### Calculated density of states near the Fermi level and net spin moment per atom of crystals that contain silicon

Here the calculated density of states near the Fermi level and net spin moment per atom are shown for 18 crystals that contain silicon. The values come from PBEsol calculations carried out in Quantum ESPRESSO.

| crystal | DOS within 0.2 eV of the Fermi level (states/eV per atom) | net moment per atom (μB) |
|---|---|---|
| V2MnSi (Heusler) | 1.361 | 0.02 |
| NiPt2RuSi4 (Pm) | 0.358 | 0.03 |
| CdCoIrSi (P4mm) | 0.531 | 0.03 |
| CoSi2 (P4/mmm) | 0.586 | 0.03 |
| Co3IrSi4 (Pm) | 0.428 | 0.05 |
| ZrVNiSi2 (I-4m2) | 1.022 | 0.10 |
| Co3RuSi3Ge (R3) | 0.605 | 0.11 |
| MgCrSi (C2) | 0.653 | 0.16 |
| CrFeSi2 (P2_1) | 0.912 | 0.18 |
| Co5Si3Ge2 (C2/m) | 0.593 | 0.18 |
| VPtSi (half-Heusler) | 0.802 | 0.33 |
| Fe2SiGe (P2_1) | 0.872 | 0.48 |
| CrRu2Si (Heusler) | 0.433 | 0.50 |
| VCo2Si (Heusler) | 1.054 | 0.65 |
| CdFe2SiO6 (P-3m1) | 0.428 | 0.69 |
| LaCrSi (P4/nmm) | 0.800 | 0.86 |
| Mn2CdNi4Si (R-3m) | 0.629 | 0.99 |
| Fe3Si (Pm-3n) | 0.761 | 1.58 |

For these crystals, the density of states near the Fermi level does not follow the net spin moment per atom in any clear way. The net spin moment per atom ranges from 0.02 μB for V2MnSi to 1.58 μB for Fe3Si. If only the 4 crystals that contain iron are considered, the mean net spin moment per atom is 0.73 μB. The remaining crystals give a mean of 0.29 μB.